### Computed effective hole mass and minimum direct gap across crystals that contain cadmium

Calculated effective hole mass and minimum direct gap are given for 15 crystals that contain cadmium, using GLLB-SC as implemented in GPAW. Geometry relaxation had been carried out with rev-vdW-DF2 before these calculations. The formula alone determines the mean atomic mass listed in the table.

| crystal | structure | hole mass (mₑ) | minimum direct gap (eV) | mean atomic mass (u) |
|---|---|---|---|---|
| CdSnF4 | R-3m | 2.8 | 4.8 | 51.2 |
| Cd3SnBr8 | P-6m2 | 1.9 | 3.0 | 91.3 |
| CdGeSn2O4 | Cm | 1.6 | 2.4 | 60.8 |
| CdPbCl4 | P2/m | 1.5 | 5.6 | 76.9 |
| CdSnBr4 | C2/m | 1.3 | 4.0 | 91.8 |
| CdGe2I6 | P-3m1 | 1.2 | 3.1 | 113.2 |
| CdPbBr4 | P2/m | 1.2 | 4.6 | 106.5 |
| CdGeO2 | Pnma | 1.2 | 3.2 | 54.3 |
| CdSnO2 | Aem2 | 1.1 | 2.4 | 65.8 |
| CdSn3O4 | C2/m | 1.0 | 1.3 | 66.6 |
| CdSnI4 | C2/m | 0.9 | 2.9 | 123.1 |
| CdPbSe2 | R3m | 0.9 | 2.3 | 119.4 |
| CdSnO2 | P4/nmm | 0.8 | 1.9 | 65.8 |
| CdPb5S6 | Cmm2 | 0.3 | 1.3 | 111.7 |
| CdBi4Te7 | P-3m1 | 0.2 | 0.7 | 153.5 |

In general, effective hole mass and minimum direct gap rise together in this set. For Cd3SnBr8 and CdPbBr4, the trend is reversed: 1.9 mₑ against 1.2 mₑ in effective hole mass, but 3.0 eV against 4.6 eV in minimum direct gap, so the minimum direct gap of Cd3SnBr8 is smaller. Among all entries, CdPbCl4 has the largest minimum direct gap at 5.6 eV, while CdBi4Te7 has the smallest at 0.7 eV. Among the 3 crystals that contain bromine, the mean minimum direct gap is 3.9 eV. For all others it is 2.7 eV.